Computed longitudinal speed of sound and shear modulus for crystals of two elements

This section records the longitudinal speed of sound and shear modulus calculated for 14 crystals of two elements. All values came from EAM calculations carried out in LAMMPS.

```
crystal   structure  longitudinal speed of sound (km/s)  shear modulus (GPa)
Al2Pb     CdI2 type                               3.393                10.84
Cu4Pt          R-3m                               3.970                40.80
Ta2Pt        I4/mcm                               3.982                59.70
AgPt           R-3m                               4.009                55.24
Cu5Ag        P4/mmm                               4.035                28.56
PdPt3    Cu3Au type                               4.378                64.07
CoCu3          Pmm2                               4.837                53.01
FePd3    Cu3Au type                               4.977                58.63
CoCu       I4_1/amd                               5.047                61.66
AlCu8        I4/mmm                               5.070                50.97
Co3Pd         P-6m2                               5.132                56.90
Al7Ni          C2/m                               6.237                32.89
MgAl7         P-6m2                               6.474                16.49
TiAl3          Pmm2                               7.155                42.60
```

The shear modulus ranged from 10.84 GPa for Al2Pb to 64.07 GPa for PdPt3. No clear relation between the shear modulus and the longitudinal speed of sound was apparent in this table. The 5 crystals that contain aluminium had a mean shear modulus of 30.76 GPa, compared with 53.17 GPa for the others.